# Table of elastic constant C44, elastic constant C12 and Young's modulus for crystals of space group R-3c

The table below lists the calculated elastic constant C44, elastic constant C12 and Young's modulus of 15 crystals of space group R-3c, obtained with PBEsol in the unnamed plane-wave code.

| crystal | C44 (GPa) | C12 (GPa) | Young's modulus (GPa) |
|---|---|---|---|
| Al2O3 | 141.4 | 156.2 | 379.50 |
| Zr3O2 | 119.1 | 92.9 | 277.04 |
| LiOsO3 | 115.1 | 123.1 | 231.62 |
| LiTaO3 | 113.0 | 66.5 | 254.35 |
| LiNbO3 | 101.2 | 71.1 | 235.89 |
| Ti2O3 | 97.3 | 181.7 | 238.70 |
| Zr3C2 | 96.5 | 158.7 | 216.72 |
| AlInO3 | 91.8 | 231.3 | 196.58 |
| LiBiO3 | 79.6 | 75.1 | 164.20 |
| Zr3N | 75.0 | 96.0 | 178.60 |
| TaCuO3 | 66.8 | 204.0 | 153.81 |
| ScGaO3 | 66.5 | 158.3 | 184.02 |
| Zr3C | 57.1 | 83.6 | 162.49 |
| LuScO3 | 56.0 | 191.9 | 132.17 |
| In2S3 | 20.3 | 73.1 | 68.46 |

Plotted against each other, Young's modulus and elastic constant C12 would show no clear trend in this table.